Table of estimated Vickers hardness, linear thermal expansion coefficient at 300 K and elastic constant C44 for crystals with the zinc-blende structure

Calculated estimated Vickers hardness, linear thermal expansion coefficient at 300 K and elastic constant C44 of 6 crystals with the zinc-blende structure. Method PET-OMAD-S, program UPET 0.3.1.

| crystal | estimated Vickers hardness (GPa) | linear thermal expansion at 300 K (×10⁻⁶/K) | C44 (GPa) |
|---|---|---|---|
| BN | 51 | 1.8 | 403.46 |
| SiC | 26 | 2.4 | 223.51 |
| AlN | 17 | 3.2 | 164.89 |
| GaN | 15 | 4.1 | 139.56 |
| SnC | 12 | 4.3 | 106.11 |
| InN | 8 | 4.0 | 75.34 |

Elastic constant C44 is highest for BN (403.46 GPa) and lowest for InN (75.34 GPa). The order by elastic constant C44 matches the order by estimated Vickers hardness exactly. With one element replaced down its group (BN 403.46 GPa, AlN 164.89 GPa, GaN 139.56 GPa, InN 75.34 GPa), elastic constant C44 goes down at each step.